Each of the 18 crystals of space group Imm2 below appears with its minimum direct gap and effective hole mass. The values come from calculations with PBE in GPAW 26.7.0.

```
crystal      minimum direct gap (eV)  hole mass (mₑ)
CaHfAl2O6                      4.178            1.18
HfAl2PbO6                      3.325            1.29
HfTiPb2O6                      2.776            0.55
ZrHfTi2O8                      2.491            2.33
ScAlInN3                       1.887            0.50
HfTi2SnO8                      1.823            2.11
HfGeSn2O8                      1.484            1.62
Al2Ga3AsP4                     1.458            0.33
MgZn2Te3                       1.454            0.25
InBiTeS2                       1.402            1.31
Cd4PbSe5                       1.364            2.08
MgPb2SeS2                      1.114            0.34
Si4SnC5                        1.021            0.59
Zn2CdTe3                       0.831            0.16
AlB2As3                        0.824            0.24
Al2GaSb3                       0.712            0.11
Na2Bi2Te3Se                    0.471            0.28
Pb3TeSeS                       0.357            0.13
```

The table shows a tendency for the minimum direct gap to increase along with the effective hole mass. Compare Cd4PbSe5 with HfTiPb2O6: the effective hole mass of Cd4PbSe5, 2.08 mₑ, exceeds that of HfTiPb2O6, 0.55 mₑ, yet the minimum direct gap of Cd4PbSe5, 1.364 eV, is smaller than the 2.776 eV of HfTiPb2O6. The effective hole mass hardly separates HfAl2PbO6 from InBiTeS2, at 1.29 mₑ and 1.31 mₑ, while the minimum direct gap does, at 3.325 eV and 1.402 eV. The 6 crystals that contain hafnium have a mean effective hole mass of 1.51 mₑ, the others one of 0.53 mₑ. ZrHfTi2O8 has the largest effective hole mass in the table, 2.33 mₑ, and Al2GaSb3 the smallest, 0.11 mₑ.